**Electron affinity, minimum direct gap and ionisation energy of films that contain selenium**

The table below covers 6 films that contain selenium. The electron affinity, minimum direct gap and ionisation energy in it were calculated with PBE+rVV10L, using VASP 6.6.1. The structures weren't relaxed again. They had been relaxed with PBEsol before.

```
crystal	crystal structure	film	electron affinity (eV)	minimum direct gap (eV)	ionisation energy (eV)
BeSe(110)	zinc blende	3.6 Å	2.906	3.93	6.28
Pb3Te2Se(110)	I4/mmm	12.7 Å	3.613	1.02	4.55
Sn3Te2Se(11-20)	P-3m1	8.7 Å	4.026	0.56	4.47
SnPb5Se6(010)	C2/m	12.9 Å	3.796	0.56	4.34
Pb2SeS(110)	P4/mmm	9.0 Å	3.667	0.64	4.31
BaSe(001)	rock salt	16.4 Å	2.514	1.74	4.25
```

Among these crystals, BeSe(110) has the highest ionisation energy, 6.28 eV, while BaSe(001) has the lowest, 4.25 eV. If you try to match minimum direct gap against ionisation energy, nothing systematic comes out here.